Crystals that contain oxygen: minimum direct gaps

Using HSE06 in VASP 6.6.1, the minimum direct gaps were calculated for 8 crystals that contain oxygen, and the results are tabulated below. The geometries used were relaxed with PBEsol in advance. The mean atomic mass is not a calculated result but follows from the formula.

```
crystal     structure  mean atomic mass (u)  minimum direct gap (eV)
Sc3PO7            R3m                  25.3                     6.94
Mg3ZnO4        P4/mmm                  25.3                     5.31
LiInW2O8           P2                  51.5                     4.60
CaZr3Pb2O9       P4mm                  58.1                     4.55
YVO4           I4_1/a                  34.0                     4.33
LaYAl2O6         P3m1                  37.8                     4.29
HfSn3O8          Pmmm                  55.2                     2.44
RbYTeO           Pmm2                  79.5                     0.91
```

- Where the mean atomic mass is higher, the minimum direct gap is mostly smaller.
- For LiInW2O8 and YVO4 the order is different: LiInW2O8 has the higher mean atomic mass (51.5 u versus 34.0 u), while its minimum direct gap (4.60 eV) is larger than that of YVO4 (4.33 eV).
- CaZr3Pb2O9 relative to LaYAl2O6 is a further case. Its mean atomic mass is higher (58.1 u and 37.8 u respectively), whereas its minimum direct gap is larger (4.55 eV and 4.29 eV respectively).
- The minimum direct gap of Sc3PO7 is the largest in the table, at 6.94 eV, and that of RbYTeO the smallest, at 0.91 eV.